Calculations with PBE in CP2K supplied the mean nearest-neighbour distance, density of states near the Fermi level and work function for the 7 films that contain tungsten listed here.

```
crystal         crystal structure                     film  mean nearest-neighbour distance (Å)  DOS within 0.2 eV of the Fermi level (states/eV per atom)  work function (eV)
HfWC(11-20)                     –   8 Å, Hf at the surface                                2.111                                                       0.69                3.44
WMoN(110)                  I4_1md                    4.5 Å                                1.973                                                       0.99                4.23
TiWN2(10-10)                P-3m1                    4.9 Å                                2.047                                                       0.52                4.27
TiWSi2(010)                     –    8 Å, W at the surface                                2.621                                                       0.64                4.39
WGe2(001)                  I4/mmm                    4.1 Å                                2.687                                                       1.20                4.43
PdW2Si2Ge(001)                  –  12 Å, Pd at the surface                                2.603                                                       0.70                4.51
W2Mo(001)                    Fmmm                   20.2 Å                                2.712                                                       0.61                4.87
```

Broadly speaking, work function and mean nearest-neighbour distance increase together in this table. The trend fails for WMoN(110) against HfWC(11-20): WMoN(110) leads in work function (4.23 eV against 3.44 eV), but its mean nearest-neighbour distance is smaller (1.973 Å against 2.111 Å). The largest work function in the table belongs to W2Mo(001) (4.87 eV), the smallest to HfWC(11-20) (3.44 eV).